The table below lists the ionisation energy and minimum direct gap of 7 films with (110) faces, all calculated with RPBE in SIESTA. All crystal structures were first relaxed with PBE, and the calculations were then done on those structures.

```
crystal	crystal structure	film	ionisation energy (eV)	minimum direct gap (eV)
ZrSiO4(110)	I4_1/amd	9.4 Å	7.577	4.3
GeSn(110)	zinc blende	11.0 Å, H-capped	4.385	0.5
GaInN2(110)	I-42d	6.8 Å	5.102	1.2
Si2N2O(110)	Cmc2_1	14.2 Å	6.583	3.8
GaCuSe2(110)	I-42d	4.0 Å	5.477	2.1
LiCuO(110)	I4/mmm	18.1 Å	3.821	1.7
AlCuSe2(110)	I-42d	6.0 Å	5.347	0.9
```

Comparing the columns, crystals with a larger minimum direct gap mostly have a higher ionisation energy as well. Compare LiCuO(110) and AlCuSe2(110). LiCuO(110) has the larger minimum direct gap, 1.7 eV against 0.9 eV. But its ionisation energy, 3.821 eV, is lower than the 5.347 eV of AlCuSe2(110).